### Table of volume per atom and basal-plane lattice thermal conductivity at 300 K for crystals that contain indium

The table below lists the volume per atom and basal-plane lattice thermal conductivity at 300 K of 11 crystals that contain indium, calculated with r2SCAN in the unnamed code.

<table>
<tr><th>crystal</th><th>structure</th><th>volume per atom (Å³)</th><th>basal-plane lattice thermal conductivity at 300 K (W/(m K))</th></tr>
<tr><td>Al2GaInN4</td><td>P3m1</td><td>11.880</td><td>107.94</td></tr>
<tr><td>AlGa3InP5</td><td>R3m</td><td>21.366</td><td>42.69</td></tr>
<tr><td>Ga3In2As5</td><td>I-4m2</td><td>24.961</td><td>20.42</td></tr>
<tr><td>AlGa2In2As5</td><td>I-4m2</td><td>24.948</td><td>22.64</td></tr>
<tr><td>Al2GaInSb4</td><td>P3m1</td><td>30.680</td><td>19.21</td></tr>
<tr><td>In7Sb6As</td><td>R3m</td><td>34.250</td><td>11.04</td></tr>
<tr><td>GaIn2Bi3</td><td>I-4m2</td><td>36.353</td><td>5.63</td></tr>
<tr><td>Ga5InN6</td><td>P3m1</td><td>12.038</td><td>113.27</td></tr>
<tr><td>In6SbAs3P2</td><td>P3m1</td><td>28.637</td><td>14.77</td></tr>
<tr><td>Ga2In5P7</td><td>R3m</td><td>24.180</td><td>31.75</td></tr>
<tr><td>Al2In3N5</td><td>I-4m2</td><td>13.321</td><td>71.38</td></tr>
</table>

In terms of volume per atom, GaIn2Bi3 comes out on top with 36.353 Å³, and Al2GaInN4 at the bottom with 11.880 Å³. Where a crystal has a larger volume per atom than another, its basal-plane lattice thermal conductivity at 300 K is in most cases lower. An exception is found for Al2GaInSb4 and In6SbAs3P2: Al2GaInSb4 has the larger volume per atom of the two (30.680 Å³ against 28.637 Å³), yet its basal-plane lattice thermal conductivity at 300 K is higher (19.21 W/(m K) against 14.77 W/(m K)). A mean volume per atom of 12.413 Å³ is obtained for the 3 crystals that contain nitrogen, compared with 28.172 Å³ for the others.